Computed net spin moments per atom for a set of crystals that contain fluorine

For 9 crystals that contain fluorine, the net spin moments per atom were calculated with SCAN using VASP 6.6.1, and the results are collected in the following table. The crystal structures used here had been relaxed beforehand with PBEsol. The mean atomic mass given in the table is not a calculated result but follows directly from the chemical formula.

```
crystal                    mean atomic mass (u)  net moment per atom (μB)
CsMnF3 (cubic perovskite)                    49                       0.0
RbCoF3 (cubic perovskite)                    40                       0.0
RbFeF3 (cubic perovskite)                    40                       0.0
K2AgRuF6 (Fm-3m)                             40                       0.1
TiOF (R-3m)                                  28                       0.3
K2MnAgF6 (Fm-3m)                             35                       0.4
KCoF3 (cubic perovskite)                     31                       0.6
NaCoF4 (Cmmm)                                26                       0.7
CrF2 (P2_1/c)                                30                       1.3
```

In these crystals, a larger net spin moment per atom generally goes along with a lower mean atomic mass. The trend does not hold for every pair. For KCoF3 the net spin moment per atom is 0.6 μB, larger than the 0.3 μB of TiOF, but the mean atomic mass of KCoF3 is 31 u, which is higher than the 28 u found for TiOF.